Below are calculated values of band gap, volume per atom and effective electron mass for 13 crystals of space group Pmm2. The calculations used PBE in VASP. Unlike the other columns, the mean atomic mass follows directly from the formula.

| crystal | band gap (eV) | mean atomic mass (u) | volume per atom (Å³) | electron mass (mₑ) |
|---|---|---|---|---|
| BaHf2PbO6 | 3.461 | 79.8 | 14.7 | 0.95 |
| SrHf2SnO6 | 3.189 | 65.9 | 14.3 | 1.22 |
| CaHfSnPbO6 | 3.148 | 64.0 | 14.1 | 0.61 |
| Mg2ScTaO6 | 2.598 | 37.1 | 14.1 | 0.48 |
| KLuTeSe | 1.803 | 105.2 | 42.6 | 0.41 |
| Ta3NbO10 | 1.792 | 56.8 | 12.7 | 0.59 |
| Al8AsP7 | 1.467 | 31.7 | 21.2 | 0.32 |
| MgZn3O4 | 1.165 | 35.6 | 12.3 | 0.20 |
| KSn2BiO6 | 0.956 | 58.1 | 14.1 | 0.31 |
| ZnCdTe2 | 0.729 | 108.2 | 32.8 | 0.06 |
| Hf2PdPtSiGe | 0.694 | 126.5 | 19.1 | 0.72 |
| Zn3HgSe2S2 | 0.578 | 77.3 | 23.4 | 0.08 |
| YAl3Ga2N6 | 0.387 | 32.8 | 10.1 | 0.39 |

- The band gap ranges from 0.387 eV for YAl3Ga2N6 to 3.461 eV for BaHf2PbO6.
- Sorting by band gap roughly sorts by effective electron mass in the same direction. The match is not exact.
- KLuTeSe and Hf2PdPtSiGe do not fit the tendency. The band gap is 1.803 eV for KLuTeSe and 0.694 eV for Hf2PdPtSiGe. The effective electron mass is 0.41 mₑ for KLuTeSe and 0.72 mₑ for Hf2PdPtSiGe, so the effective electron mass of KLuTeSe is smaller.
- One more exception comes from MgZn3O4 and YAl3Ga2N6. Although the band gap of MgZn3O4 is larger at 1.165 eV, compared with 0.387 eV for YAl3Ga2N6, the effective electron mass of MgZn3O4 is smaller at 0.20 mₑ, compared with 0.39 mₑ for YAl3Ga2N6.
- Averaged over the 7 crystals that contain oxygen, the band gap is 2.330 eV. Averaged over all others, it is 0.943 eV.
- SrHf2SnO6 and CaHfSnPbO6 are close in band gap: 3.189 eV and 3.148 eV. In effective electron mass they are far apart: 1.22 mₑ and 0.61 mₑ.

PBE tends to overestimate volumes slightly. The calculated densities are correspondingly slightly too low.